**Computed maximum atomic spin moment, distance to the site's neighbours and density of states near the Fermi level for point defects in crystals that contain strontium**

I computed the maximum atomic spin moment, distance to the site's neighbours and density of states near the Fermi level for 8 point defects in crystals that contain strontium with PBE, using VASP, and collect the results in the following table.

```
crystal    crystal structure                      defect  max. spin moment of an atom (μB)  mean distance to neighbours (Å)  DOS within 0.4 eV of the Fermi level (states/eV per atom)
SrFeO2                P4/mmm                     12.5% P                              3.16                             2.15                                                      0.553
Sr2MnFeO6              Fm-3m  Cu-doped, cell of 40 atoms                              2.85                             2.01                                                      0.371
SrRu2PbO6               Imm2                     16.7% N                              0.23                             1.80                                                      0.370
Sr2RuSnO6               I4/m                     8.33% N                              1.47                             1.98                                                      0.417
SrFeO3      cubic perovskite                    14.3% La                              2.83                             2.68                                                      0.275
SrFeNO2               P4/mmm                       25% C                              2.16                             1.79                                                      0.488
Sr2Co2O5              P4/mmm                    12.5% Mn                              3.45                             1.88                                                      0.528
SrCo2As2              I4/mmm  Pt-doped, cell of 25 atoms                              0.65                             2.50                                                      0.704
```

In this table I find no clear relation between the maximum atomic spin moment and the density of states near the Fermi level. In this table Sr2Co2O5 with 12.5% Mn has the largest maximum atomic spin moment, 3.45 μB, and SrRu2PbO6 with 16.7% N the smallest, 0.23 μB. Averaged over the 4 crystals that contain iron, the maximum atomic spin moment is 2.75 μB. The remaining crystals average 1.45 μB.